**Computed maximum atomic spin moment and volume per atom for crystals that contain selenium**

The maximum atomic spin moment and volume per atom of 6 crystals that contain selenium were computed at the PBE level with CP2K. The table below gives the results.

| crystal | structure | max. spin moment of an atom (μB) | volume per atom (Å³) |
|---|---|---|---|
| Cr2CdSe4 | spinel | 3.39 | 23.2 |
| MnCdSe2 | P3m1 | 4.83 | 28.0 |
| MnHg5Te4Se2 | Cm | 4.64 | 34.0 |
| HfVSe4 | P4/mmm | 2.45 | 21.9 |
| HfVSe4 | R-3m | 2.42 | 21.8 |
| Mn2TeSe | P3m1 | 4.89 | 29.6 |

- A larger maximum atomic spin moment tended to go with a larger volume per atom.
- MnCdSe2 and MnHg5Te4Se2 went against this tendency. MnCdSe2 had the larger maximum atomic spin moment (4.83 μB against 4.64 μB), yet its volume per atom (28.0 Å³) was smaller than that of MnHg5Te4Se2 (34.0 Å³).
- Across the table, the volume per atom ranged from 21.8 Å³ for HfVSe4 (R-3m) to 34.0 Å³ for MnHg5Te4Se2.
- The mean volume per atom was 30.5 Å³ for the 3 crystals that contain manganese and 22.3 Å³ for all other entries.